The table lists the distance to the site's neighbours and substitution energy of 18 fluorine-doped crystals, which we calculate with SevenNet-l3i5 in SevenNet 0.13.0.

| crystal | crystal structure | defect | mean distance to neighbours (Å) | substitution energy (eV) |
|---|---|---|---|---|
| Ba2CuO3 | Immm | F-doped, cell of 30 atoms | 2.276 | -1.63 |
| CuSn3O4 | – | F-doped, sheet, cell of 32 atoms | 2.442 | -0.84 |
| CdSnO3 | R-3 | F-doped, cell of 40 atoms | 2.311 | -0.78 |
| K2TaSbO6 | Fm-3m | F-doped, cell of 40 atoms | 2.142 | -0.50 |
| La2O3 | P-3m1 | F-doped, +1% biaxial strain in the (0001) plane, cell of 30 atoms | 2.839 | -0.43 |
| MgZn7O8 | P3m1 | F-doped, cell of 48 atoms | 2.243 | -0.17 |
| Ba3HfTi2O9 | Cmm2 | F-doped, cell of 30 atoms | 2.209 | -0.12 |
| TaNO | P2_1/c | F-doped, cell of 24 atoms | 2.208 | 0.26 |
| ThO2 | I4/mmm | F-doped, −2% biaxial strain in the (001) plane, cell of 24 atoms | 2.464 | 0.63 |
| Cu2O | Pn-3m | F-doped, cell of 24 atoms | 1.999 | 0.63 |
| Nb2N | P-31m | F-doped, cell of 27 atoms | 2.278 | 0.73 |
| Ti2O | CdI2 type | F-doped, cell of 27 atoms | 2.185 | 1.02 |
| NbO | Pm-3m | F-doped, cell of 24 atoms | 2.194 | 1.20 |
| Al3GaO6 | Cm | F-doped, cell of 30 atoms | 2.092 | 1.21 |
| Si2N2O | Cmc2_1 | F-doped, cell of 30 atoms | 1.841 | 1.92 |
| MgAl2O4 | R3m | F-doped, cell of 28 atoms | 2.100 | 2.27 |
| Mg2SiO4 | P-3m1 | F-doped, cell of 42 atoms | 1.765 | 2.42 |
| C | diamond | F-doped, cell of 32 atoms | 1.814 | 2.84 |

The distance to the site's neighbours mostly decreases as the substitution energy increases: a higher substitution energy usually comes with a smaller distance to the site's neighbours. Compared with F-doped K2TaSbO6, F-doped Nb2N has a higher substitution energy (0.73 eV against -0.50 eV) but a larger distance to the site's neighbours (2.278 Å against 2.142 Å), contrary to the trend.

Crystals that contain copper, 3 in number, reach a mean substitution energy of -0.61 eV, while the others reach 0.83 eV. The highest substitution energy belongs to F-doped C, with 2.84 eV. At the other end, the substitution energy of F-doped Ba2CuO3 is lowest, with -1.63 eV. All defects are neutral, and their energies refer to atoms exchanged with the pure elements.